Here we collect 9 crystals that contain silicon. For each one the table gives the mean nearest-neighbour distance, density and formation energy, calculated with PBE+D3 using SIESTA.

```json
[
  {"crystal": "Si2SnO6 (C2)", "mean nearest-neighbour distance (Å)": 1.68, "density (g/cm³)": 3.651, "formation energy (eV/atom)": -2.3423},
  {"crystal": "SiO2 (I4_1/amd)", "mean nearest-neighbour distance (Å)": 1.77, "density (g/cm³)": 3.780, "formation energy (eV/atom)": -2.6649},
  {"crystal": "MgSiN2 (R3m)", "mean nearest-neighbour distance (Å)": 1.79, "density (g/cm³)": 3.031, "formation energy (eV/atom)": -1.0591},
  {"crystal": "Si2SnS3O3 (P1)", "mean nearest-neighbour distance (Å)": 1.85, "density (g/cm³)": 3.097, "formation energy (eV/atom)": -1.4480},
  {"crystal": "SiGe2SnO8 (P2)", "mean nearest-neighbour distance (Å)": 1.85, "density (g/cm³)": 5.912, "formation energy (eV/atom)": -1.8240},
  {"crystal": "Na2SiO3 (Cmc2_1)", "mean nearest-neighbour distance (Å)": 1.86, "density (g/cm³)": 2.611, "formation energy (eV/atom)": -2.4657},
  {"crystal": "SiC (zinc blende)", "mean nearest-neighbour distance (Å)": 1.90, "density (g/cm³)": 3.154, "formation energy (eV/atom)": -0.2591},
  {"crystal": "Zn2SiSnN4 (Pc)", "mean nearest-neighbour distance (Å)": 1.90, "density (g/cm³)": 5.702, "formation energy (eV/atom)": -0.5017},
  {"crystal": "Si2SnS6 (C2)", "mean nearest-neighbour distance (Å)": 2.19, "density (g/cm³)": 2.869, "formation energy (eV/atom)": -0.6535}
]
```

The formation energy ranges from -2.6649 eV/atom for SiO2 up to -0.2591 eV/atom for SiC. On the whole, a larger mean nearest-neighbour distance goes with a higher formation energy in this table. Expect some exceptions.

An example that breaks the pattern: Na2SiO3 (mean nearest-neighbour distance 1.86 Å, formation energy -2.4657 eV/atom) and MgSiN2 (mean nearest-neighbour distance 1.79 Å, formation energy -1.0591 eV/atom). Although the mean nearest-neighbour distance of Na2SiO3 is larger, its formation energy is lower. Crystals that contain oxygen (5 of them) have a mean formation energy of -2.1490 eV/atom, whereas the other crystals average -0.6183 eV/atom.